Computed formation energy, mean nearest-neighbour distance and lattice parameter c of selected crystals of space group Cm that contain tellurium

The following formation energy, mean nearest-neighbour distance and lattice parameter c of 10 crystals of space group Cm that contain tellurium come from calculations I ran in SIESTA with WC.

| crystal | formation energy (eV/atom) | mean nearest-neighbour distance (Å) | c (Å) |
|---|---|---|---|
| MgZn2Al3Sb3Te3 | -0.2746 | 2.67 | 7.64 |
| GaCd2CuTe4 | -0.2066 | 2.66 | 7.66 |
| Mg2ZnAl3Sb3Te3 | -0.3554 | 2.69 | 7.75 |
| Mg3ZnCd2Te6 | -0.5600 | 2.74 | 7.86 |
| Ge2Sb2Te5 | -0.0594 | 2.88 | 9.51 |
| Ge3TeSeS | -0.2406 | 2.65 | 9.73 |
| Zn7Te5SeS | -0.3869 | 2.50 | 10.20 |
| Mg7Te5SeS | -0.9696 | 2.66 | 10.85 |
| Cd7Te5SeS | -0.3355 | 2.68 | 10.92 |
| Hg7Te5SeS | -0.1820 | 2.69 | 10.94 |

The mean nearest-neighbour distance and the lattice parameter c do not follow each other in any clear way here. With mean nearest-neighbour distance values of 2.67 Å and 2.68 Å, MgZn2Al3Sb3Te3 and Cd7Te5SeS are almost equal in this respect, yet their lattice parameter c differs clearly: 7.64 Å against 10.92 Å.